The Debye temperature, Young's modulus, density and elastic constant C12 of some crystals of two elements

This table covers 8 crystals of two elements. For each one it gives the Debye temperature, Young's modulus, density and elastic constant C12. We calculated these with PBE, using the unnamed plane-wave code.

| crystal | elastic Debye temperature (K) | Young's modulus (GPa) | density (g/cm³) | C12 (GPa) |
|---|---|---|---|---|
| SnSe (rock salt) | 240.53 | 72 | 5.894 | 11.3 |
| ScP (rock salt) | 540.50 | 157 | 3.364 | 37.0 |
| ZnPb (CsCl type) | 72.27 | 10 | 9.231 | 39.9 |
| NbPb2 (P6_222) | 222.65 | 113 | 11.849 | 47.5 |
| SiC (P-6m2) | 1066.27 | 372 | 3.005 | 83.0 |
| Nb3Sb (Pm-3n) | 380.79 | 213 | 8.960 | 102.1 |
| RhRu3 (P-6m2) | 510.13 | 421 | 12.177 | 180.0 |
| TaIr3 (Cu3Au type) | 424.46 | 520 | 20.838 | 218.8 |

The highest elastic constant C12 belongs to TaIr3, with 218.8 GPa. The lowest elastic constant C12 belongs to SnSe, with 11.3 GPa. Crystals with a higher elastic constant C12 mostly have a higher Young's modulus as well. This is a trend, not a strict rule. Compare ZnPb with SnSe. The elastic constant C12 is higher for ZnPb (39.9 GPa) than for SnSe (11.3 GPa). But the Young's modulus of ZnPb (10 GPa) is lower than that of SnSe (72 GPa).